**Volume per atom and density of crystals of space group Cmm2**

Below you find the volume per atom and density of 9 crystals of space group Cmm2. None of these values were measured. They were calculated with PBE in CP2K. Note the mean atomic mass in the table. It depends only on the formula and is not a calculation result.

| crystal | volume per atom (Å³) | density (g/cm³) | mean atomic mass (u) |
|---|---|---|---|
| SiGePb2O8 | 11.80 | 7.5 | 54 |
| In2B2SbP3 | 20.17 | 4.8 | 58 |
| TaNbMo2O8 | 11.60 | 7.1 | 49 |
| TaWMo2Si8 | 13.89 | 7.8 | 65 |
| AlIn3Sb2As2 | 31.52 | 5.0 | 96 |
| Al5Cu4Rh3 | 14.07 | 6.9 | 58 |
| Si5GeSn2 | 24.45 | 3.8 | 56 |
| CrWO6 | 13.52 | 5.1 | 41 |
| Hf3Ge2PbC2 | 22.36 | 8.5 | 114 |

The mean atomic mass and the volume per atom tend to move together. Where the mean atomic mass is higher, the volume per atom is usually larger too. A few crystals may not follow this. Here is one exception. The mean atomic mass of TaWMo2Si8 is 65 u, and that of Si5GeSn2 is 56 u. So TaWMo2Si8 has the higher mean atomic mass. But the volume per atom of TaWMo2Si8 is smaller: 13.89 Å³, compared with 24.45 Å³ for Si5GeSn2. The volume per atom is largest for AlIn3Sb2As2. Its value is 31.52 Å³. The volume per atom is smallest for TaNbMo2O8. Its value is 11.60 Å³.